## Calculated bulk modulus and transverse speed of sound of crystals that contain cadmium

For 11 crystals that contain cadmium, the bulk modulus and transverse speed of sound were calculated with PBEsol. The program used was VASP 6.6.1. The table below shows the results. Unlike the other columns, the mean atomic mass is fixed by the formula and needs no calculation.

```
crystal             mean atomic mass (u)  bulk modulus (GPa)  transverse speed of sound (km/s)
CdHg5Te6 (P31m)                      157                  41                               1.3
Sc2CdSe4 (I-4)                        74                  22                               1.4
MgCd5Te4Se2 (P3m1)                   105                  43                               1.6
CdCoO2 (P-4m2)                        51                 126                               1.6
Mg2Zn2CdTe5 (Imm2)                    93                  42                               1.8
Cd3Te2Se (P-3m1)                     112                  61                               1.8
GaCdAsSe (R3m)                        84                  59                               2.2
ZnCdC2N4 (P-3m1)                      32                 108                               2.3
Zn3CdO4 (R-3m)                        47                 175                               2.9
CaCd3O4 (Pm-3m)                       55                 137                               2.9
CdAl2O4 (spinel)                      33                 187                               3.7
```

Among these crystals, the transverse speed of sound ranges from 1.3 km/s for CdHg5Te6 to 3.7 km/s for CdAl2O4. When the crystals are compared by transverse speed of sound, those with a higher transverse speed of sound mostly also have a higher bulk modulus.

Compare GaCdAsSe and CdCoO2. GaCdAsSe has the higher transverse speed of sound, 2.2 km/s against 1.6 km/s. Its bulk modulus, however, is lower: 59 GPa against 126 GPa. The 4 crystals that contain oxygen have a mean transverse speed of sound of 2.8 km/s. The mean for the other crystals is 1.8 km/s.